Listed below are 10 crystals that contain palladium with their Fermi velocity and mean nearest-neighbour distance, all calculated with PBEsol in VASP 6.6.1.

| crystal | structure | mean Fermi velocity (×10⁵ m/s) | mean nearest-neighbour distance (Å) |
|---|---|---|---|
| PdSi2 | fluorite | 7.750 | 2.4915 |
| LiPd2Bi | P4/mmm | 4.918 | 2.7805 |
| PdSe | wurtzite | 4.667 | 2.4253 |
| TiAgPd2 | Heusler | 3.439 | 2.7060 |
| Hf2ZnPd | Heusler | 3.093 | 2.8375 |
| Fe2CoPd | Pmmm | 2.805 | 2.4863 |
| MnCoPdPt | Pmmm | 2.684 | 2.6439 |
| FePd2Rh | Heusler | 2.556 | 2.6256 |
| MnNiPd2 | Pmm2 | 2.246 | 2.5717 |
| CoNi2Pd | Pmm2 | 2.135 | 2.4848 |

Values of mean nearest-neighbour distance range from 2.4253 Å for PdSe up to 2.8375 Å for Hf2ZnPd. Sorted by mean nearest-neighbour distance, the crystals fall in no recognizable order of Fermi velocity.